The table below lists the formation energy and band gap of 14 crystals of space group C2, all calculated with LDA in CP2K.

```
crystal        formation energy (eV/atom)  band gap (eV)
In3As2P                             -0.21           0.00
Al3Ag5                              -0.09           0.00
CsRbLa2Si8                          -0.17           0.00
Mg5Al3                               0.06           0.00
Cd2Ge2AsP3                          -0.08           0.62
Si5Ge7                               0.16           0.75
Sc3Al2InN6                          -1.65           1.20
Sc3Ga2InN6                          -1.26           1.56
Sn2CO6                              -1.43           1.86
Y2ScCu2AgO6                         -2.56           2.51
SnSiO4                              -2.19           3.19
Ca2SiGeSn2O10                       -2.57           3.27
Ge2CO6                              -1.66           4.10
Si2CO6                              -2.39           7.20
```

The formation energy ranges from -2.57 eV/atom for Ca2SiGeSn2O10 up to 0.16 eV/atom for Si5Ge7. There is a general tendency in the table for a larger band gap to go along with a lower formation energy. The tendency does not hold everywhere. Compared with In3As2P, Si5Ge7 has a larger band gap (0.75 eV against 0.00 eV) but a higher formation energy (0.16 eV/atom against -0.21 eV/atom). Another case of this kind involves Ge2CO6 and Y2ScCu2AgO6. With a larger band gap of 4.10 eV against 2.51 eV for Y2ScCu2AgO6, Ge2CO6 might be expected to follow the tendency, yet its formation energy of -1.66 eV/atom is higher than the -2.56 eV/atom found for Y2ScCu2AgO6. Consider Si2CO6 -2.39 eV/atom, Ge2CO6 -1.66 eV/atom, Sn2CO6 -1.43 eV/atom. As one element is replaced by the next heavier member of its group, the formation energy increases each time. The 6 crystals that contain oxygen have a mean formation energy of -2.13 eV/atom, while the rest average -0.40 eV/atom.

It is well known that LDA tends to give band gaps below the measured values. It is worth keeping in mind that such calculations cannot tell whether every one of these crystals can be produced. Some of them are known only from theory.